# Crystals that contain selenium, calculated volume per atom and net spin moment per atom

Calculations with LDA in SIESTA gave the volume per atom and net spin moment per atom shown here. The set covers 6 crystals that contain selenium. Mean atomic mass is a property of the formula, not an output of the calculations.

```json
[
  {"crystal": "VPt3Se7S", "structure": "P3m1", "volume per atom (Å³)": 19.61, "mean atomic mass (u)": 101.75, "net moment per atom (μB)": 0.12},
  {"crystal": "VMoTeSe3", "structure": "P3m1", "volume per atom (Å³)": 20.32, "mean atomic mass (u)": 85.23, "net moment per atom (μB)": 0.08},
  {"crystal": "FePdTe2Se2", "structure": "P2/m", "volume per atom (Å³)": 20.91, "mean atomic mass (u)": 95.90, "net moment per atom (μB)": 0.17},
  {"crystal": "MnGaSe2Cl", "structure": "P2/m", "volume per atom (Å³)": 21.14, "mean atomic mass (u)": 63.61, "net moment per atom (μB)": 0.92},
  {"crystal": "VMoTe2Se2", "structure": "P-6m2", "volume per atom (Å³)": 21.67, "mean atomic mass (u)": 93.34, "net moment per atom (μB)": 0.15},
  {"crystal": "KTiSeO", "structure": "Pmm2", "volume per atom (Å³)": 22.32, "mean atomic mass (u)": 45.48, "net moment per atom (μB)": 0.25}
]
```

The volume per atom is largest for KTiSeO and smallest for VPt3Se7S. The two values are 22.32 Å³ and 19.61 Å³. In most cases, where the volume per atom is larger, the mean atomic mass is lower. The trend fails for FePdTe2Se2 against VMoTeSe3. Volume per atom: 20.91 Å³ and 20.32 Å³. Mean atomic mass: 95.90 u and 85.23 u. The mean atomic mass of FePdTe2Se2 is higher despite the larger volume per atom. Split the table by whether the crystals contain vanadium. The 3 that do have a mean volume per atom of 20.53 Å³. The others have 21.46 Å³.